Calculated effective electron mass, volume per atom and formation energy of 12 crystals of four elements. Method PBEsol, program CP2K 2026.2.

```
crystal             electron mass (mₑ)  volume per atom (Å³)  formation energy (eV/atom)
Al2GaInO6 (R3)                    0.29                  9.85                       -2.38
BaHfAl2O6 (P4/mmm)                0.49                 10.52                       -2.96
ZrHf2SnO8 (Pmm2)                  0.43                 11.17                       -3.07
TaNbAg2O6 (R-3)                   0.44                 12.00                       -1.99
NaLiCO3 (P6_3/mmc)                0.72                 12.18                       -1.67
Sr2HfTiO6 (P4mm)                  0.63                 12.90                       -3.39
Sr2ZrHfO6 (R3m)                   0.60                 13.99                       -3.42
GaInBi2O6 (P-6m2)                 0.36                 14.77                       -1.32
La2HfPbO6 (R-3)                   1.84                 16.02                       -2.96
ZrHfSn2S8 (C222)                  0.65                 26.03                       -0.81
Ca6BiPCl6 (P4/mmm)                0.42                 28.23                       -1.92
RbLi2BiI6 (Fm-3m)                 0.43                 52.66                       -0.78
```

La2HfPbO6 tops the table in effective electron mass with 1.84 mₑ, and Al2GaInO6 comes last with 0.29 mₑ. No clear link between formation energy and effective electron mass appears here.